Volume per atom and density across crystals that contain cadmium

This entry collects volume per atom and density of 13 crystals that contain cadmium. We calculated everything with PBEsol+D3(BJ), using VASP. For the mean atomic mass, the formula is all we need, so it isn't a result of the calculations.

| crystal | structure | mean atomic mass (u) | volume per atom (Å³) | density (g/cm³) |
|---|---|---|---|---|
| Cd3Ir | Cu3Au type | 132.36 | 16.91 | 13.00 |
| CdAu | P4_2/ncm | 154.69 | 20.37 | 12.61 |
| CdSe | wurtzite | 95.69 | 27.41 | 5.80 |
| In3Cd | Fm-3m | 114.22 | 23.48 | 8.08 |
| CdS | rock salt | 72.23 | 19.13 | 6.27 |
| CdTe | zinc blende | 120.00 | 32.70 | 6.09 |
| CdSe | zinc blende | 95.69 | 27.40 | 5.80 |
| CdS | zinc blende | 72.23 | 24.15 | 4.97 |
| CdSnTe2 | R-3m | 121.58 | 27.76 | 7.27 |
| CdS | wurtzite | 72.23 | 24.15 | 4.97 |
| CdS | WC type | 72.23 | 19.77 | 6.07 |
| CdCu3 | Cu3Au type | 75.76 | 12.67 | 9.93 |
| ScCd | CsCl type | 78.68 | 20.27 | 6.45 |

Swapping one element for the next one down its group raises the density each time: CdS (zinc blende) 4.97 g/cm³, CdSe (zinc blende) 5.80 g/cm³, CdTe 6.09 g/cm³. Mean atomic mass and density tend to go up together here: where the mean atomic mass is higher, the density is mostly higher as well. Compare CdTe with CdCu3: mean atomic mass is 120.00 u and 75.76 u, density is 6.09 g/cm³ and 9.93 g/cm³. So CdTe has the higher mean atomic mass but the lower density. CdTe has the heavier atoms, yet it is less dense than CdCu3. The reason is that they take up more room, 32.70 Å³ per atom against 12.67 Å³, and density is mean atomic mass divided by volume per atom. CdSe (wurtzite) also goes against the trend when compared with CdS (rock salt). It has the higher mean atomic mass, 95.69 u to 72.23 u, and still its density of 5.80 g/cm³ is lower than the 6.27 g/cm³ found for CdS (rock salt). Why is CdSe (wurtzite) less dense than CdS (rock salt) when its atoms are heavier? They take up more space, 27.41 Å³ per atom against 19.13 Å³, and density is simply mean atomic mass divided by volume per atom. Among the crystals, 4 contain sulfur. Their mean density is 5.57 g/cm³, against 8.34 g/cm³ for the remaining ones.